### Point defects in crystals that contain oxygen: computed defect formation energy and gap between filled and empty levels

Calculations with PBEsol, carried out in the unnamed code, give the defect formation energy and gap between filled and empty levels of the 14 point defects in crystals that contain oxygen listed below.

```
crystal    crystal structure                                               defect  defect formation energy (eV)  gap between filled and empty levels (eV)
ZnWO4                   P2/c                     W interstitial, cell of 25 atoms                          3.57                                      0.02
Si3CO8                    C2                     H interstitial, cell of 25 atoms                          1.50                                      1.54
YNbO4                   P2/c                   Y-on-Nb antisite, cell of 24 atoms                          3.75                                      0.00
Li5TaO5                 C2/m    Ta-on-Li antisite (site 2 of 3), cell of 33 atoms                          4.13                                      0.49
WMoO6                   P4cc                         Mo vacancy, cell of 31 atoms                         16.10                                      0.11
WO3                ReO3 type                          W vacancy, cell of 31 atoms                         18.72                                      0.00
CeSO                    P3m1            S vacancy (site 3 of 3), cell of 35 atoms                          1.98                                      0.00
LaFeBi2O6                 R3            O vacancy (4-fold site), cell of 29 atoms                          3.46                                      0.00
Mg2ZnO3                P-3m1  O vacancy (next to 3 Mg and 3 Zn), cell of 23 atoms                          5.28                                      1.92
MgTa2O6               Pmn2_1                         Ta vacancy, cell of 35 atoms                         17.93                                      0.24
ZrHfO4                I4_1/a                  Zr-on-Hf antisite, cell of 24 atoms                          0.07                                      4.19
Zn3AlInO6                R3m            O vacancy (site 6 of 6), cell of 32 atoms                          4.15                                      1.02
Ga2O3                   R-3c                    Li interstitial, cell of 41 atoms                          0.71                                      0.00
ZnCdC2O6                 R-3                          O vacancy, cell of 39 atoms                          4.38                                      2.92
```

The W vacancy in WO3 has the highest defect formation energy in the table, 18.72 eV, and the Zr-on-Hf antisite in ZrHfO4 the lowest defect formation energy, 0.07 eV. Judging from these values, defect formation energy and gap between filled and empty levels are not related in any evident manner. A mean defect formation energy of 12.80 eV is found for the 3 crystals that contain tungsten, compared with 4.30 eV for the others.

Energies of the defects are given for atoms exchanged with the pure elements, and the defects themselves are neutral.